Young's modulus, mean nearest-neighbour distance, transverse speed of sound and bulk modulus of crystals that contain tellurium, as calculated

Let's start with the table. It holds the Young's modulus, mean nearest-neighbour distance, transverse speed of sound and bulk modulus of 9 crystals that contain tellurium, all computed with r2SCAN in the unnamed code.

```json
[
  {"crystal": "GeSn2Te4", "structure": "C2/m", "Young's modulus (GPa)": 42.87, "mean nearest-neighbour distance (Å)": 2.97, "transverse speed of sound (km/s)": 1.6, "bulk modulus (GPa)": 37.37},
  {"crystal": "Sr4Te3S", "structure": "Pm-3m", "Young's modulus (GPa)": 60.50, "mean nearest-neighbour distance (Å)": 3.28, "transverse speed of sound (km/s)": 2.3, "bulk modulus (GPa)": 37.73},
  {"crystal": "CdCu2SnTe4", "structure": "Aem2", "Young's modulus (GPa)": 43.37, "mean nearest-neighbour distance (Å)": 2.62, "transverse speed of sound (km/s)": 1.7, "bulk modulus (GPa)": 45.92},
  {"crystal": "Ca2Mg4Te3S3", "structure": "C2/m", "Young's modulus (GPa)": 71.37, "mean nearest-neighbour distance (Å)": 2.70, "transverse speed of sound (km/s)": 2.8, "bulk modulus (GPa)": 46.28},
  {"crystal": "Hg4TeSe3", "structure": "P3m1", "Young's modulus (GPa)": 35.20, "mean nearest-neighbour distance (Å)": 2.70, "transverse speed of sound (km/s)": 1.3, "bulk modulus (GPa)": 46.53},
  {"crystal": "PtTeS", "structure": "F-43m", "Young's modulus (GPa)": 64.84, "mean nearest-neighbour distance (Å)": 2.50, "transverse speed of sound (km/s)": 1.8, "bulk modulus (GPa)": 50.71},
  {"crystal": "ZnBeTeSe", "structure": "P3m1", "Young's modulus (GPa)": 89.08, "mean nearest-neighbour distance (Å)": 2.35, "transverse speed of sound (km/s)": 2.6, "bulk modulus (GPa)": 61.71},
  {"crystal": "FeTeS", "structure": "Pmn2_1", "Young's modulus (GPa)": 221.30, "mean nearest-neighbour distance (Å)": 2.37, "transverse speed of sound (km/s)": 3.7, "bulk modulus (GPa)": 116.28},
  {"crystal": "OsTeSe", "structure": "Pmn2_1", "Young's modulus (GPa)": 222.59, "mean nearest-neighbour distance (Å)": 2.52, "transverse speed of sound (km/s)": 2.9, "bulk modulus (GPa)": 139.75}
]
```

Roughly speaking, the crystals with the larger mean nearest-neighbour distance are the ones with the lower bulk modulus, though there are exceptions. OsTeSe and ZnBeTeSe go against the trend. OsTeSe has the larger mean nearest-neighbour distance of the two (2.52 Å versus 2.35 Å), but its bulk modulus of 139.75 GPa is higher than the 61.71 GPa we get for ZnBeTeSe. The mean nearest-neighbour distance is largest for Sr4Te3S (3.28 Å) and smallest for ZnBeTeSe (2.35 Å). Take ZnBeTeSe and FeTeS, with mean nearest-neighbour distance values of 2.35 Å and 2.37 Å. Those are nearly the same, but the bulk modulus comes out as 61.71 GPa for ZnBeTeSe and 116.28 GPa for FeTeS.